For 9 crystals of two elements, we worked out the minimum direct gap, maximum zone-centre phonon frequency without LO shift and Young's modulus. The method was PBEsol, and the program was the unnamed code. The table shows the values. We did not calculate the mean atomic mass. It comes directly from the formula of each crystal.

```
crystal    structure  minimum direct gap (eV)  max. phonon at Γ, no LO shift (cm⁻¹)  Young's modulus (GPa)  mean atomic mass (u)
CdTe     zinc blende                    0.649                                141.06                   38.1                   120
ZnO         wurtzite                    0.704                                530.25                  110.8                    41
Sc2Se3          C2/m                    0.768                                299.81                   71.0                    65
Si4Ge           C2/m                    0.799                                496.19                  146.1                    37
CdS      zinc blende                    1.012                                232.63                   48.3                    72
Hf3N4          I-43d                    1.851                                785.78                   69.7                    84
HfO2        fluorite                    3.688                                580.06                  304.0                    70
HfO2        I4_1/amd                    4.623                                645.58                  128.9                    70
AlN        NiAs type                    5.060                                786.42                  452.1                    20
```

The Young's modulus is highest for AlN, at 452.1 GPa. It is lowest for CdTe, at 38.1 GPa. In most cases, a higher mean atomic mass goes with a lower Young's modulus. There may be exceptions. Compare HfO2 (fluorite) with ZnO. The mean atomic mass is higher for HfO2 (fluorite) (70 u) than for ZnO (41 u). But the Young's modulus of HfO2 (fluorite) (304.0 GPa) is higher than that of ZnO (110.8 GPa).